**Films with (110) faces that contain palladium: surface energy and mean nearest-neighbour distance**

For 8 films with (110) faces that contain palladium we calculated the surface energy and mean nearest-neighbour distance with SevenNet-l3i5 in SevenNet, and the table collects those values.

\begin{tabular}{lrrrr}
\hline
crystal & crystal structure & film & surface energy (J/m²) & mean nearest-neighbour distance (Å) \\
\hline
NiPdSi2(110) & Pmm2 & 4.6 Å & 0.9 & 2.34 \\
Pd4Pt2Si2Ge(110) & Amm2 & 6.9 Å & 1.2 & 2.40 \\
CoNiPd2(110) & Pmm2 & 4.3 Å & 1.3 & 2.47 \\
Fe2CoPd(110) & P4/mmm & 5.8 Å & 2.7 & 2.48 \\
Fe3Pd(110) & Fm-3m & 6.2 Å & 2.5 & 2.48 \\
HfAlPd(110) & half-Heusler & 8.7 Å & 1.4 & 2.62 \\
TiPd(110) & Pmma & 9.6 Å & 1.3 & 2.62 \\
Ho2ZnPd(110) & P4/mmm & 5.0 Å & 0.6 & 2.85 \\
\hline
\end{tabular}

Knowing the mean nearest-neighbour distance of a crystal in this table doesn't really tell you much about its surface energy. For mean nearest-neighbour distance, the two ends are Ho2ZnPd(110) at 2.85 Å and NiPdSi2(110) at 2.34 Å. If you look at CoNiPd2(110) and Fe3Pd(110), the mean nearest-neighbour distance is close, 2.47 Å versus 2.48 Å, but the surface energy is 1.3 J/m² versus 2.5 J/m², which is a clear difference.